The table below holds calculated values of surface energy relative to the bulk and H2, band gap, ionisation energy and electron affinity for 7 films with (110) faces that contain silicon. All of them come from PBEsol runs in Quantum ESPRESSO.

| crystal | crystal structure | film | surface energy against bulk and H2 (J/m²) | band gap (eV) | ionisation energy (eV) | electron affinity (eV) |
|---|---|---|---|---|---|---|
| SiC(110) | zinc blende | 7.7 Å, H-capped | -0.1 | 1.940 | 5.12 | 3.18 |
| Si(110) | diamond | 5.8 Å, H-capped | 0.2 | 1.389 | 4.84 | 3.45 |
| SiGe(110) | zinc blende | 7.8 Å, H-capped | 0.3 | 1.143 | 4.54 | 3.40 |
| Si3Ge(110) | Pmn2_1 | 10.4 Å, H-capped | 0.3 | 1.261 | 4.91 | 3.65 |
| SiGe7(110) | C2/m | 13.0 Å, H-capped | 0.3 | 0.489 | 4.40 | 3.92 |
| Si3Sn(110) | C2/m | 3.9 Å, H-capped | 0.3 | 2.918 | 5.75 | 2.84 |
| SiSn(110) | zinc blende | 10.6 Å, H-capped | 0.3 | 0.983 | 4.49 | 3.51 |

- Of all entries, Si3Sn(110) reaches the highest ionisation energy (5.75 eV), while SiGe7(110) stays at the lowest (4.40 eV).
- A higher ionisation energy tends to go with a larger band gap.
- Si3Ge(110) and Si(110) go against this tendency: Si3Ge(110) has the higher ionisation energy (4.91 eV against 4.84 eV), yet its band gap is smaller (1.261 eV against 1.389 eV).
- We split the table: the 3 crystals that contain germanium average 4.62 eV in ionisation energy, the others 5.05 eV.